Computed surface energy and density of states near the Fermi level for films with (10-10) faces

The following table summarizes the surface energy and density of states near the Fermi level calculated for 9 films with (10-10) faces, where every calculation used PBEsol in VASP 6.6.1.

```
crystal         crystal structure    film  surface energy (J/m²)  DOS within 0.2 eV of the Fermi level (states/eV per atom)
Os(10-10)                     hcp  14.2 Å                    3.9                                                       0.96
Cu(10-10)                     hcp  13.1 Å                    1.7                                                       0.35
CoAg(10-10)                  R-3m   5.4 Å                    1.4                                                       1.19
NiRu(10-10)                  R-3m   6.0 Å                    2.9                                                       1.73
TiNbAlC(10-10)              P-3m1  13.3 Å                    3.0                                                       0.56
Zr(10-10)                     hcp  13.8 Å                    1.8                                                       1.27
ZrRuAs(10-10)               P-62m  22.7 Å                    2.3                                                       0.64
HfTiN2(10-10)               P-3m1   5.3 Å                    1.8                                                       0.30
Zr3C2N(10-10)               P-31m  14.6 Å                    2.9                                                       0.41
```

Among the crystals in the table, NiRu(10-10) has the highest density of states near the Fermi level (1.73 states/eV per atom), whereas HfTiN2(10-10) has the lowest (0.30 states/eV per atom). In this set of crystals, knowing the density of states near the Fermi level gives little indication of the surface energy.